# Crystals of space group P-6m2 that contain chlorine, calculated density and lattice parameter a

Calculated density and lattice parameter a for 12 crystals of space group P-6m2 that contain chlorine. Method PBE+D3(BJ), program VASP. Note on mean atomic mass: derived from the formula only.

| crystal | density (g/cm³) | mean atomic mass (u) | a (Å) |
|---|---|---|---|
| WMoN2Cl2 | 7.71 | 63 | 2.9780 |
| NbFeAs2Cl2 | 5.72 | 62 | 3.0890 |
| ScNbAs2Cl2 | 5.00 | 60 | 3.1422 |
| ScNbSb2Cl2 | 5.64 | 75 | 3.2258 |
| TaSbAs2Cl2 | 6.95 | 87 | 3.2769 |
| NbSbAs2Cl2 | 5.71 | 73 | 3.2801 |
| TaBi2SbCl2 | 9.14 | 132 | 3.3368 |
| VSbP2Cl2 | 3.89 | 51 | 3.5320 |
| VSbAs2Cl2 | 4.78 | 66 | 3.5821 |
| SbAsP2Cl2 | 3.73 | 55 | 3.8265 |
| Ag3BrCl2 | 5.96 | 79 | 3.9034 |
| Cu2AsCl | 5.03 | 59 | 4.0781 |

In most rows a higher mean atomic mass goes with a higher density. ScNbSb2Cl2 and WMoN2Cl2 go against the trend. Mean atomic mass: 75 u and 63 u. Density: 5.64 g/cm³ and 7.71 g/cm³, so the density of ScNbSb2Cl2 is lower. The volume per atom of ScNbSb2Cl2 is 22.2 Å³, that of WMoN2Cl2 is 13.6 Å³. This is why ScNbSb2Cl2 ends up less dense than WMoN2Cl2 despite its heavier atoms. TaBi2SbCl2 has the highest density in the table, 9.14 g/cm³. SbAsP2Cl2 has the lowest, 3.73 g/cm³. Down the group, density rises at each step: VSbAs2Cl2 4.78 g/cm³, NbSbAs2Cl2 5.71 g/cm³, TaSbAs2Cl2 6.95 g/cm³.